**The surface energy and mean nearest-neighbour distance of films that contain niobium from calculation**

Below are the surface energy and mean nearest-neighbour distance of 17 films that contain niobium, obtained from MACE-MPA-0 calculations in MACE.

| crystal | crystal structure | film | surface energy (J/m²) | mean nearest-neighbour distance (Å) |
|---|---|---|---|---|
| NbTe2(010) | C2/m | 5.4 Å | 0.507 | 2.707 |
| Nb2WCN2(11-20) | P3m1 | 4.4 Å | 2.298 | 2.070 |
| Ta2Nb2C3(11-20) | R3m | 6.2 Å | 2.771 | 2.097 |
| Nb3B2(100) | P4/mbm | 6.2 Å | 2.649 | 2.135 |
| NbSi2(0001) | P6_222 | 11.0 Å | 1.968 | 2.592 |
| Nb5Sb4(001) | I4/m | 5.4 Å | 1.372 | 2.753 |
| NbReGe4(100) | C2/m | 12.4 Å | 0.867 | 2.678 |
| NbP(110) | I4_1md | 5.8 Å | 1.881 | 2.462 |
| Nb2C(10-10) | CdI2 type | 8.1 Å | 2.714 | 2.149 |
| Nb2CN(100) | Imm2 | 9.0 Å | 2.127 | 2.154 |
| Ti2NbN3(010) | Immm | 6.5 Å | 1.220 | 2.083 |
| Nb4V2C3(110) | C2/m | 9.0 Å | 2.695 | 2.083 |
| Nb2V2CN3(100) | Imm2 | 7.2 Å | 2.032 | 2.042 |
| NbGaO4(010) | Cmmm | 6.7 Å | 0.237 | 1.954 |
| NbCuO3(100) | C2/m | 5.1 Å | 0.323 | 1.863 |
| ZrNb2CN2(010) | Immm | 4.5 Å | 1.600 | 2.182 |
| TiNbSi2Ge2(100) | C2 | 8.5 Å | 1.675 | 2.600 |

Between the surface energy and the mean nearest-neighbour distance of these crystals there is no clear connection. Averaged over the 7 crystals that contain carbon, the surface energy is 2.320 J/m², against 1.270 J/m² for the rest. At the top of the surface energy scale stands Ta2Nb2C3(11-20) with 2.771 J/m², at the bottom NbGaO4(010) with 0.237 J/m².